**Bismuth vacancies: maximum shift of a host atom, defect formation energy and outward shift of the neighbours**

This page collects calculated maximum shift of a host atom, defect formation energy and outward shift of the neighbours for 9 bismuth vacancies. The calculations used MACE-MPA-0+D3(BJ) as implemented in MACE.

```
crystal	crystal structure	defect	max. shift of a host atom (Å)	defect formation energy (eV)	mean outward shift of neighbours (Å)
Bi3Te2Se	P3m1	Bi vacancy (site 4 of 6), cell of 35 atoms	0.22	1.5	0.02
NaLaBiI	P4/mmm	Bi vacancy, cell of 31 atoms	0.09	2.6	0.09
BiTe	P-3m1	Bi vacancy (site 2 of 3), cell of 35 atoms	0.17	1.4	-0.02
YPtBi	half-Heusler	Bi vacancy, cell of 23 atoms	0.07	3.4	0.05
Bi2SeO2	I4/mmm	Bi vacancy, cell of 24 atoms	0.18	4.3	0.17
Bi4Te3S3	C2/m	Bi vacancy (site 1 of 2), cell of 29 atoms	0.20	2.0	0.02
BiTeI	P3m1	Bi vacancy, cell of 26 atoms	0.15	2.4	0.00
Bi6Te5Se	P3m1	Bi vacancy (site 6 of 6), cell of 35 atoms	0.43	1.3	-0.42
BiSbSe3	–	Bi vacancy, sheet, cell of 19 atoms	0.35	2.1	-0.12
```

Crystals with a larger outward shift of the neighbours mostly have a higher defect formation energy as well. Compare the Bi vacancy in Bi3Te2Se and the Bi vacancy in BiSbSe3: the outward shift of the neighbours of the Bi vacancy in Bi3Te2Se is larger (0.02 Å against -0.12 Å), while its defect formation energy of 1.5 eV is lower than the 2.1 eV of the Bi vacancy in BiSbSe3. At the two ends of the outward shift of the neighbours range are the Bi vacancy in Bi2SeO2, with 0.17 Å, and the Bi vacancy in Bi6Te5Se, with -0.42 Å. Only neutral defects are considered. Their energies assume atoms are exchanged with the pure elements.